### Computed minimum direct gap and effective electron mass for a set of crystals of space group Cm

This entry collects the minimum direct gap and effective electron mass of 14 crystals of space group Cm. The values are results of r2SCAN calculations performed with VASP 6.6.1.

| crystal | minimum direct gap (eV) | electron mass (mₑ) |
|---|---|---|
| Zn7Te5SeS | 1.493 | 0.130 |
| Al2Cd3SnO8 | 1.507 | 0.268 |
| Al3GaSe6 | 1.469 | 0.161 |
| In4As3P | 0.335 | 0.027 |
| Cd2HgSeS2 | 0.705 | 0.082 |
| Zn5HgTe6 | 1.297 | 0.093 |
| Mg5SeS4 | 3.709 | 0.261 |
| YScIn2N4 | 1.718 | 0.178 |
| YGa3N4 | 2.067 | 0.178 |
| Mg2SeS | 3.592 | 0.248 |
| Al3InO6 | 4.261 | 0.363 |
| Ga2B3N5 | 4.191 | 0.437 |
| HfGeSn2N4 | 1.847 | 0.491 |
| Ga2PN | 0.336 | 0.141 |

In general, a larger minimum direct gap is accompanied by a larger effective electron mass, though the relation is not strict. Compare Mg5SeS4 and HfGeSn2N4: the minimum direct gap is larger for Mg5SeS4 (3.709 eV against 1.847 eV), whereas the effective electron mass of Mg5SeS4 is smaller (0.261 mₑ against 0.491 mₑ). This does not follow the tendency. Of the crystals in the table, HfGeSn2N4 has the largest effective electron mass, at 0.491 mₑ, and In4As3P the smallest, at 0.027 mₑ.